### Calculated band gap and mean nearest-neighbour distance of crystals of space group Fddd

For 16 crystals of space group Fddd, the band gap and mean nearest-neighbour distance were calculated with r2SCAN using VASP, and the results are given below. The mean atomic mass is taken from the formula rather than from the calculations.

```
crystal    band gap (eV)  mean nearest-neighbour distance (Å)  mean atomic mass (u)
RbC8                 0.0                                 1.62                 20.17
Na2SO4               6.0                                 1.72                 20.29
Na2SeO4              4.3                                 1.84                 26.99
TiSi2                0.0                                 2.53                 34.68
VSi2                 0.0                                 2.45                 35.70
K2VAgS4              1.5                                 2.49                 45.66
ZrSi2                0.0                                 2.65                 49.13
K2NbAgS4             2.4                                 2.59                 50.90
Ag2SeO4              0.8                                 1.86                 51.24
K2AgSbS4             1.9                                 2.63                 54.51
K2TaAgS4             2.8                                 2.59                 61.91
Rb2TaAgS4            2.9                                 2.62                 73.50
TaSi2                0.0                                 2.53                 79.04
Cs2TaAgS4            2.9                                 2.65                 85.36
Nb                   0.0                                 2.74                 92.91
In2Ru                0.0                                 2.79                110.24
```

Of all entries, In2Ru has the largest mean nearest-neighbour distance (2.79 Å) and RbC8 the smallest (1.62 Å). Across the table, the mean nearest-neighbour distance tends to be larger in crystals whose mean atomic mass is higher. TaSi2 and ZrSi2 go against this tendency. The mean atomic mass of TaSi2 is higher (79.04 u against 49.13 u), yet its mean nearest-neighbour distance is smaller: 2.53 Å against 2.65 Å. Going down the group gives a mean nearest-neighbour distance that rises throughout: K2TaAgS4 2.59 Å, Rb2TaAgS4 2.62 Å, Cs2TaAgS4 2.65 Å.